Overview of the calculated surface energy and density of states near the Fermi level of films with (101) faces that contain silicon

The surface energy and density of states near the Fermi level reported here for 8 films with (101) faces that contain silicon are calculated values. They were obtained with GPAW 26.7.0, using PBEsol.

```
crystal       crystal structure    film  surface energy (J/m²)  DOS within 0.2 eV of the Fermi level (states/eV per atom)
CoPtSi4(101)             P4/mmm   6.4 Å                  1.186                                                       0.21
CoNiSi4(101)             P4/mmm   9.2 Å                  1.510                                                       0.22
Pt2Si(101)               I4/mmm  16.4 Å                  1.512                                                       0.29
WSi2(101)                I4/mmm  14.8 Å                  2.415                                                       0.37
WMoSi4(101)              P4/mmm   8.9 Å                  2.481                                                       0.47
Re2Si(101)               I4/mmm  11.1 Å                  3.620                                                       0.70
Zr2Si(101)               I4/mcm  10.3 Å                  2.191                                                       0.79
Ta2Si(101)               I4/mcm   3.9 Å                  2.712                                                       0.87
```

Of the crystals listed, Re2Si(101) has the highest surface energy (3.620 J/m²) and CoPtSi4(101) the lowest surface energy (1.186 J/m²). The surface energies and densities of states near the Fermi level in the table are broadly correlated: crystals with a higher surface energy mostly show a higher density of states near the Fermi level. One deviation from the trend is found when WMoSi4(101) is compared with Zr2Si(101): with a higher surface energy (2.481 J/m² against 2.191 J/m²), WMoSi4(101) nevertheless has a density of states near the Fermi level that is lower (0.47 states/eV per atom against 0.79 states/eV per atom).